This table covers 7 crystals of space group R3m that contain fluorine. It shows the volume per atom, density and formation energy of each. The values were computed with PET-MAD-S 1.6, using UPET 0.3.1.

| crystal | volume per atom (Å³) | density (g/cm³) | formation energy (eV/atom) |
|---|---|---|---|
| Ca2ClF3 | 16.8 | 2.8 | -3.85 |
| LuCuPF | 15.1 | 7.9 | -1.89 |
| LuAuPF | 16.4 | 10.7 | -1.79 |
| LuAgPF | 16.5 | 8.4 | -1.72 |
| Cs2GaTlI3F3 | 34.8 | 4.7 | -1.63 |
| NbSbF | 19.8 | 6.5 | -1.18 |
| Hg2PF | 23.4 | 8.0 | -0.43 |

The highest formation energy belongs to Hg2PF, with -0.43 eV/atom. The lowest belongs to Ca2ClF3, with -3.85 eV/atom. The formation energy mostly grows with the volume per atom. A few crystals may break this pattern. An exception: Ca2ClF3 has a volume per atom of 16.8 Å³, above the 16.4 Å³ of LuAuPF. Its formation energy, -3.85 eV/atom, is lower than the -1.79 eV/atom of LuAuPF.